Results for crystals of space group P3m1 that contain tin: formation energy, density and lattice parameter a

The table gives formation energy, density and lattice parameter a of 13 crystals of space group P3m1 that contain tin. These are calculated values, obtained with r2SCAN+D3(BJ) in VASP 6.6.1. Unlike the other columns, mean atomic mass is not a calculated value. It is set by the formula.

| crystal | formation energy (eV/atom) | mean atomic mass (u) | density (g/cm³) | a (Å) |
|---|---|---|---|---|
| Ge3Sn | 0.059 | 84.15 | 5.5 | 4.1551 |
| PtSnSe4 | −0.430 | 104.95 | 7.2 | 3.7627 |
| SnPbS4 | −0.355 | 75.69 | 5.3 | 3.7309 |
| PtSnSe3S | −0.466 | 97.13 | 7.0 | 3.7287 |
| Zr2Sn2SeS7 | −1.201 | 60.27 | 4.3 | 3.6792 |
| HfSnSeS3 | −1.190 | 78.73 | 5.6 | 3.6787 |
| Ge2Sn2TeSe4S3 | −0.264 | 76.86 | 5.3 | 3.6736 |
| HfSn2SeS5 | −0.987 | 72.80 | 5.2 | 3.6723 |
| TiSn2Se2S4 | −0.820 | 63.50 | 4.6 | 3.6348 |
| NbSn3Se3S5 | −0.422 | 70.52 | 5.1 | 3.5709 |
| TiSnS4 | −1.047 | 49.14 | 3.8 | 3.5435 |
| Nb2Sn2SeS7 | −0.704 | 60.55 | 4.7 | 3.4686 |
| SiSnS4 | −0.569 | 45.84 | 3.7 | 3.4653 |

In most cases, a larger lattice parameter a goes with a higher mean atomic mass. An exception: Zr2Sn2SeS7 has a larger lattice parameter a than HfSn2SeS5 (3.6792 Å, 3.6723 Å), but a lower mean atomic mass (60.27 u, 72.80 u).

These calculations do not show whether all of these crystals can be made. Some exist only on paper.